A table of ionisation energy, minimum direct gap and electron affinity for films with (110) faces

In this example we computed the ionisation energy, minimum direct gap and electron affinity of 12 films with (110) faces. Every calculation used PBE and was run in CP2K 2026.2. The structures used here came from an earlier relaxation with PBEsol.

| crystal | crystal structure | film | ionisation energy (eV) | minimum direct gap (eV) | electron affinity (eV) |
|---|---|---|---|---|---|
| Pb5Te4Se(110) | I4/mmm | 12.8 Å | 4.24 | 0.821 | 3.419 |
| NaI(110) | rock salt | 9.0 Å | 5.68 | 3.300 | 2.380 |
| TaBO4(110) | I4_1/amd | 8.8 Å | 8.09 | 3.389 | 4.705 |
| YAl2N3(110) | Cmc2_1 | 15.0 Å | 3.69 | 2.196 | 1.498 |
| NaCl(110) | rock salt | 4.0 Å | 6.59 | 4.491 | 2.099 |
| Sc3Al2N5(110) | I4/mmm | 8.7 Å | 3.64 | 0.923 | 2.717 |
| Pb5TeS4(110) | I4/m | 6.7 Å | 4.16 | 0.793 | 3.370 |
| SiS2(110) | I-42d | 7.8 Å | 6.71 | 2.345 | 4.388 |
| InP(110) | zinc blende | 12.5 Å | 5.21 | 1.127 | 4.080 |
| NaLiCl2(110) | P4/mmm | 13.4 Å | 6.76 | 5.441 | 1.315 |
| BP(110) | zinc blende | 20.8 Å | 5.45 | 1.456 | 5.063 |
| AlSb(110) | zinc blende | 13.1 Å | 4.93 | 1.265 | 4.280 |

Next we compared the ionisation energy with the minimum direct gap. Crystals with a higher ionisation energy mostly had a larger minimum direct gap as well, though not in every case. Not all crystals followed this. Compared with YAl2N3(110), InP(110) had a higher ionisation energy, 5.21 eV against 3.69 eV, and still a smaller minimum direct gap, 1.127 eV against 2.196 eV. The ionisation energy was highest for TaBO4(110) at 8.09 eV and lowest for Sc3Al2N5(110) at 3.64 eV.